Calculated densities of states near the Fermi level of crystals that contain copper

The table below lists the densities of states near the Fermi level of 8 crystals that contain copper, as I calculated them with revPBE in FLEUR. For the structures I relied on a prior relaxation with r2SCAN. The mean atomic mass is listed for reference and follows from the formula alone.

| crystal | structure | DOS within 0.2 eV of the Fermi level (states/eV per atom) | mean atomic mass (u) |
|---|---|---|---|
| InCuAu2 | P-6m2 | 0.29 | 143.08 |
| InCuSn2 | P-6m2 | 0.42 | 103.95 |
| InCuAg2 | P-6m2 | 0.27 | 98.53 |
| InCuPd2 | P-6m2 | 0.41 | 97.80 |
| AlCuIr | C2/m | 0.51 | 94.25 |
| Cu3Pd3Sn2 | R-3m | 0.31 | 93.41 |
| SrCu2Sb2 | P-3m1 | 0.50 | 91.65 |
| Cu3Se2 | P-42_1m | 0.84 | 69.72 |

- Of the crystals listed, Cu3Se2 has the highest density of states near the Fermi level (0.84 states/eV per atom) and InCuAg2 the lowest density of states near the Fermi level (0.27 states/eV per atom).
- The mean atomic mass and the density of states near the Fermi level tend to move in opposite directions, with some exceptions.
- One deviation concerns InCuSn2 and Cu3Pd3Sn2: with 103.95 u against 93.41 u, InCuSn2 has the higher mean atomic mass, yet its density of states near the Fermi level, 0.42 states/eV per atom, is higher than the 0.31 states/eV per atom of Cu3Pd3Sn2.
- A mean density of states near the Fermi level of 0.35 states/eV per atom is found for the 4 crystals that contain indium, against 0.54 states/eV per atom for the remaining ones.